### Table: maximum atomic spin moment and density of states near the Fermi level of crystals of space group I-4m2

Calculations with r2SCAN in GPAW 26.7.0 gave the maximum atomic spin moment and density of states near the Fermi level listed here. The table holds 6 crystals of space group I-4m2. Unlike the other columns, the mean atomic mass is not computed. The formula gives it.

```
crystal      max. spin moment of an atom (μB)  mean atomic mass (u)  DOS within 0.2 eV of the Fermi level (states/eV per atom)
SrMnAuAs2                                4.00                  97.9                                                       0.25
CoNi2Pt3Si3                              1.33                  94.0                                                       0.68
SrMnCuAs2                                3.82                  71.2                                                       0.23
TiTaO4                                   0.61                  48.8                                                       0.36
NbVO4                                    1.76                  34.6                                                       0.33
TiVO4                                    1.03                  27.1                                                       0.52
```

Sort the crystals by density of states near the Fermi level. The maximum atomic spin moment then mostly falls along the list. So a higher density of states near the Fermi level tends to go with a smaller maximum atomic spin moment. The tendency does not hold for CoNi2Pt3Si3 and TiTaO4. The density of states near the Fermi level is 0.68 states/eV per atom for CoNi2Pt3Si3 and 0.36 states/eV per atom for TiTaO4. The maximum atomic spin moment is 1.33 μB for CoNi2Pt3Si3 and 0.61 μB for TiTaO4, so larger for CoNi2Pt3Si3. The highest density of states near the Fermi level in the table belongs to CoNi2Pt3Si3. The lowest belongs to SrMnCuAs2.